Calculations with PBE in Quantum ESPRESSO provide the mean nearest-neighbour distances of the 10 crystals that contain titanium compiled below. Mean atomic masses were determined from the formulas and are not computed results.

| crystal | mean atomic mass (u) | mean nearest-neighbour distance (Å) |
|---|---|---|
| HfTiCN (P3m1) | 63 | 2.21 |
| TiCo3 (Cu3Au type) | 56 | 2.55 |
| Ti3InC (Pm-3m) | 54 | 2.30 |
| ZrTiGe2S8 (Immm) | 45 | 2.39 |
| Zr3Ti2N5 (C2/m) | 44 | 2.19 |
| Ti2NbMoN4 (P3m1) | 43 | 2.15 |
| BaSrTi2O6 (R-3m) | 42 | 2.15 |
| BaTiAl2O6 (R-3) | 34 | 1.98 |
| Ti5CN4 (I4/m) | 31 | 2.11 |
| TiVO3 (R-3) | 29 | 1.99 |

- For the majority of entries, a higher mean atomic mass is accompanied by a larger mean nearest-neighbour distance.
- The tendency does not hold for HfTiCN relative to ZrTiGe2S8: with 63 u against 45 u, HfTiCN has the higher mean atomic mass, but its mean nearest-neighbour distance of 2.21 Å is smaller than that of ZrTiGe2S8, 2.39 Å.
- TiCo3 has the largest mean nearest-neighbour distance in the table (2.55 Å), and BaTiAl2O6 the smallest mean nearest-neighbour distance (1.98 Å).